Computed elastic constant C11, volume per atom and formation energy of crystals that contain caesium

The data cover 12 crystals that contain caesium. Their elastic constant C11, volume per atom and formation energy were computed in UPET at the PET-OMAD-S level.

```
crystal,structure,C11 (GPa),volume per atom (Å³),formation energy (eV/atom)
CsGaCuAs2,P-4m2,61,26.8,-0.200
CsCuICl,P4/mmm,16,37.7,-0.474
CsInS2,R-3m,71,26.2,-0.910
Cs2PbI5Br,I4mm,13,42.4,-1.029
Cs2CuAsBr6,P4/mmm,60,29.7,-1.058
Cs2NaInI6,P4/mmm,31,43.7,-1.161
Cs2AgBiBr6,Fm-3m,43,35.0,-1.245
Cs2GaTlCl6,P4/mmm,47,29.9,-1.386
Cs2GeSnCl6,P4/mmm,60,30.9,-1.431
CsSnBrCl2,P4/mmm,56,35.0,-1.434
Cs2ScTlCl6,P4/mmm,43,32.2,-1.776
CsCl,CsCl type,37,33.5,-1.997
```

Crystals with a higher elastic constant C11 mostly have a smaller volume per atom. This is a tendency, and exceptions occur. Against the trend, the volume per atom of CsSnBrCl2 is larger than that of Cs2ScTlCl6, at 35.0 Å³ against 32.2 Å³. This holds although the elastic constant C11 of CsSnBrCl2 is higher, at 56 GPa against 43 GPa.